For each of 9 crystals of space group Pm-3n, the table gives formation energy and Grüneisen parameter. Values are results of PET-OMAD-S calculations carried out with UPET.

```
crystal  formation energy (eV/atom)  Grüneisen parameter at 300 K
Ta3Au                         −0.08                          2.02
V3Au                          −0.09                          1.84
Ta3Sb                         −0.15                          1.98
GaMo3                         −0.19                          1.73
V3Sb                          −0.26                          1.78
Nb3Sb                         −0.33                          1.83
Mo3Si                         −0.37                          1.61
V3Ge                          −0.38                          1.82
Ti3Sb                         −0.44                          1.69
```

There is a tendency for the Grüneisen parameter to be larger in crystals whose formation energy is higher, with some exceptions. The tendency does not hold for GaMo3 compared with Nb3Sb. With a higher formation energy (−0.19 eV/atom, against −0.33 eV/atom for Nb3Sb), GaMo3 has a smaller Grüneisen parameter, 1.73 against 1.83. In this table the formation energy is highest for Ta3Au and lowest for Ti3Sb, with values of −0.08 eV/atom and −0.44 eV/atom. Replacing one element by the next one down its group does not shift the formation energy in a consistent direction: V3Sb −0.26 eV/atom, Nb3Sb −0.33 eV/atom, Ta3Sb −0.15 eV/atom.